**Computed effective hole mass and volume per atom across crystals of space group R3m**

This brief covers 13 crystals of space group R3m. Their effective hole mass and volume per atom were calculated with SCAN, run in VASP 6.6.1.

| crystal | hole mass (mₑ) | volume per atom (Å³) |
|---|---|---|
| InAlSb2 | 0.09 | 31.9 |
| B5As4P | 0.24 | 13.2 |
| Al5Sb2P3 | 0.26 | 23.7 |
| B5As2P3 | 0.28 | 12.4 |
| AlBAsN | 0.31 | 12.3 |
| InBN2 | 0.35 | 10.5 |
| AlAuAsCl | 0.37 | 24.7 |
| ZnAlPS | 0.39 | 19.9 |
| ScAl2Ga2N5 | 0.69 | 11.6 |
| K2IBrO6 | 0.98 | 17.0 |
| BaTiO3 | 1.54 | 13.0 |
| NaCNO | 2.27 | 13.5 |
| CsClO3 | 3.08 | 19.0 |

Sorting by volume per atom does not bring the effective hole mass into any clear order. The volume per atom is almost equal for B5As4P and BaTiO3, at 13.2 Å³ and 13.0 Å³, yet their effective hole mass differs clearly, 0.24 mₑ against 1.54 mₑ.

The largest volume per atom belongs to InAlSb2 and the smallest volume per atom to InBN2. The 4 crystals that contain nitrogen have a mean volume per atom of 12.0 Å³, against 19.4 Å³ for the others.